Calculated density and lattice parameter a of crystals of space group P-3m1 that contain nitrogen

The table lists the density and lattice parameter a of 7 crystals of space group P-3m1 that contain nitrogen, calculated with PET-MAD-S 1.6 in UPET.

| crystal | density (g/cm³) | a (Å) |
|---|---|---|
| Al2BN3 | 4.1 | 2.7407 |
| WMo3N4 | 11.0 | 2.8372 |
| ZrHfMo4N6 | 9.5 | 2.9421 |
| YAl5N6 | 4.6 | 2.9735 |
| Ti2VCN2 | 5.5 | 2.9868 |
| ZrTi2N3 | 6.1 | 3.0887 |
| ZrNb2N3 | 7.8 | 3.2187 |

The largest lattice parameter a in the table belongs to ZrNb2N3, the smallest lattice parameter a to Al2BN3. In this table, the lattice parameter a and the density are not related in any clear way. Taking the 3 crystals that contain zirconium as a group, their mean lattice parameter a is 3.0832 Å, against 2.8845 Å for all others.